In the table, 11 crystals that contain tin are listed together with their effective hole mass and band gap, obtained from LDA calculations performed in VASP 6.6.1. The crystal structures used here had previously been relaxed with PBE+D3(BJ). No calculation is involved in the mean atomic mass, which is determined by the formula.

| crystal | structure | mean atomic mass (u) | hole mass (mₑ) | band gap (eV) |
|---|---|---|---|---|
| HfSn4S10 | C2/m | 64.9 | 0.457 | 0.6 |
| ZnSnO2 | P2_1/m | 54.0 | 1.370 | 0.9 |
| Sn3Se2S4 | P-3m1 | 71.4 | 0.601 | 0.7 |
| MgSnO2 | P2_1/m | 43.8 | 1.101 | 1.7 |
| SnSb2O6 | R3 | 50.9 | 2.344 | 1.3 |
| Sn4Se3S5 | Pm | 72.7 | 0.756 | 0.6 |
| Ca2CdSnF8 | P4mm | 38.6 | 3.323 | 2.1 |
| CdSnO2 | P2_1/m | 65.8 | 0.890 | 0.4 |
| Sn3Se2S4 | P-1 | 71.4 | 0.678 | 0.7 |
| SnSeS | Cm | 76.6 | 0.735 | 0.6 |
| SrCa2SnF8 | P4mm | 36.5 | 1.701 | 3.6 |

The effective hole masses range from 0.457 mₑ for HfSn4S10 to 3.323 mₑ for Ca2CdSnF8. When the crystals are compared in pairs, the one with the larger effective hole mass usually has the lower mean atomic mass. This does not hold for Sn4Se3S5 compared with HfSn4S10. With a larger effective hole mass, 0.756 mₑ versus 0.457 mₑ, Sn4Se3S5 nonetheless has a higher mean atomic mass, 72.7 u versus 64.9 u. Similarly, the results for SnSeS and Sn3Se2S4 (P-3m1) do not fit the tendency. With 0.735 mₑ and 0.601 mₑ, respectively, the effective hole mass is larger for SnSeS, but the mean atomic mass of SnSeS, 76.6 u, is higher than that of Sn3Se2S4 (P-3m1), 71.4 u. Averaged over the 5 crystals that contain sulfur, the effective hole mass is 0.645 mₑ. For the remaining crystals the mean is 1.788 mₑ.